# Surface energy, work function and mean nearest-neighbour distance of films with (111) faces

The table lists the surface energy, work function and mean nearest-neighbour distance of 10 films with (111) faces, calculated with PBEsol in Quantum ESPRESSO.

| crystal | crystal structure | film | surface energy (J/m²) | work function (eV) | mean nearest-neighbour distance (Å) |
|---|---|---|---|---|---|
| IrSi2(111) | fluorite | 9.8 Å | 1.261 | 5.1 | 2.428 |
| MnNi3(111) | Cu3Au type | 6.1 Å | 2.453 | 5.0 | 2.451 |
| RuGe2(111) | fluorite | 16.9 Å | 0.825 | 4.6 | 2.513 |
| Cu3Pt(111) | Cu3Au type | 10.6 Å | 1.742 | 5.2 | 2.568 |
| TiPt3(111) | Cu3Au type | 6.8 Å | 2.131 | 5.3 | 2.691 |
| Au(111) | bcc | 7.5 Å | 1.278 | 5.1 | 2.727 |
| Pd(111) | fcc | 8.9 Å | 1.735 | 5.4 | 2.739 |
| LaIn3(111) | Cu3Au type | 8.1 Å | 0.879 | 3.6 | 3.202 |
| La3Mg(111) | Cu3Au type | 5.8 Å | 0.824 | 3.2 | 3.333 |
| K(111) | bcc | 9.0 Å | 0.147 | 2.2 | 4.377 |

Crystals with a larger work function mostly have a higher surface energy as well. The trend fails for Pd(111) against MnNi3(111): Pd(111) leads in work function (5.4 eV against 5.0 eV), but its surface energy is lower (1.735 J/m² against 2.453 J/m²).